## Maximum zone-centre phonon frequency without LO shift, band gap and volume per atom of crystals of three elements

The table lists the maximum zone-centre phonon frequency without LO shift, band gap and volume per atom of 13 crystals of three elements, calculated with WC in Quantum ESPRESSO 7.5.

| crystal | structure | max. phonon at Γ, no LO shift (cm⁻¹) | band gap (eV) | volume per atom (Å³) |
|---|---|---|---|---|
| ScInN2 | P4/mmm | 508.14 | 0.5 | 11.98 |
| InAlSb2 | P-4m2 | 308.05 | 0.5 | 31.71 |
| Ca3SnO | Pm-3m | 296.07 | 0.0 | 21.79 |
| NaLiCl2 | P4/mmm | 245.39 | 5.4 | 19.78 |
| Ca3SiO | Pm-3m | 351.85 | 0.0 | 20.23 |
| ZrFe2Sn | Heusler | 242.20 | 0.0 | 14.64 |
| KGaHg2 | F-43m | 161.30 | 0.0 | 24.74 |
| YScN2 | P4/mmm | 526.80 | 0.0 | 12.88 |
| TiGeO3 | cubic perovskite | 578.11 | 2.0 | 11.35 |
| KGaIn2 | F-43m | 168.74 | 0.0 | 25.54 |
| Cd2TeS | P-4m2 | 235.79 | 0.4 | 29.38 |
| Hg3PbTe4 | P-43m | 121.39 | 0.0 | 37.78 |
| GaInN2 | P3m1 | 644.42 | 0.2 | 13.41 |

The lowest maximum zone-centre phonon frequency without LO shift belongs to Hg3PbTe4 (121.39 cm⁻¹), the highest maximum zone-centre phonon frequency without LO shift to GaInN2 (644.42 cm⁻¹). In most cases, a crystal with a higher maximum zone-centre phonon frequency without LO shift shows a smaller volume per atom. InAlSb2 runs against this tendency: its maximum zone-centre phonon frequency without LO shift is higher than that of ZrFe2Sn (308.05 cm⁻¹ against 242.20 cm⁻¹), yet its volume per atom is larger (31.71 Å³ against 14.64 Å³). Another exception comes from Cd2TeS and KGaHg2. The maximum zone-centre phonon frequency without LO shift of Cd2TeS is higher (235.79 cm⁻¹ versus 161.30 cm⁻¹), yet Cd2TeS has a larger volume per atom than KGaHg2, with 29.38 Å³ compared with 24.74 Å³. Crystals that contain nitrogen, 3 in this table, reach a mean maximum zone-centre phonon frequency without LO shift of 559.79 cm⁻¹, while the others average 270.89 cm⁻¹.